# Maximum zone-centre phonon frequency without LO shift and mean nearest-neighbour distance of crystals of two elements

The table lists maximum zone-centre phonon frequency without LO shift and mean nearest-neighbour distance for 10 crystals of two elements, calculated with rev-vdW-DF2 in VASP.

```
crystal,"max. phonon at Γ, no LO shift (cm⁻¹)",mean nearest-neighbour distance (Å)
HgI (I4/mmm),172.4,2.735
InBr (Cmcm),94.5,3.034
P2S3 (Pnma),497.5,2.163
HgBr2 (P4_2/nmc),160.7,2.674
FeBr2 (CdI2 type),219.6,2.602
SnC (P-6m2),704.8,2.079
SiSe2 (Ibam),483.9,2.307
BeSe (P-3m1),501.1,2.235
HfH2 (I4/mmm),1400.7,2.039
BaGa2 (P6/mmm),193.0,2.899
```

The maximum zone-centre phonon frequency without LO shift and the mean nearest-neighbour distance largely run against each other: a higher maximum zone-centre phonon frequency without LO shift usually comes with a smaller mean nearest-neighbour distance. An exception: the maximum zone-centre phonon frequency without LO shift of BaGa2 is higher than that of HgBr2 (193.0 cm⁻¹ against 160.7 cm⁻¹), whereas its mean nearest-neighbour distance is larger (2.899 Å against 2.674 Å). InBr has the largest mean nearest-neighbour distance in the table, 3.034 Å. The smallest mean nearest-neighbour distance, 2.039 Å, belongs to HfH2.